### Calculated band gaps for crystals of space group R3m

The table lists the band gaps of 8 crystals of space group R3m, calculated with DD-RSH-CAM in the unnamed plane-wave code. The structures come from a prior relaxation with r2SCAN. The mean atomic mass does not come from the calculations. It follows from the formula.

| crystal | band gap (eV) | mean atomic mass (u) |
|---|---|---|
| Zn3CdSeS3 | 3.1 | 60 |
| CdSe | 1.9 | 96 |
| CdS | 2.7 | 72 |
| CdTe | 1.8 | 120 |
| Zn3HgSeS3 | 2.5 | 71 |
| MgZn3SeS3 | 3.9 | 49 |
| Zn3BeSeS3 | 4.1 | 48 |
| ZnBeSe2 | 3.8 | 58 |

In most pairs of crystals, the one with the higher mean atomic mass has the smaller band gap. CdS breaks the pattern relative to Zn3HgSeS3. Its mean atomic mass is higher (72 u against 71 u), and still its band gap is larger (2.7 eV against 2.5 eV). Along CdS 2.7 eV, CdSe 1.9 eV, CdTe 1.8 eV, one element descends its group and the band gap falls step by step.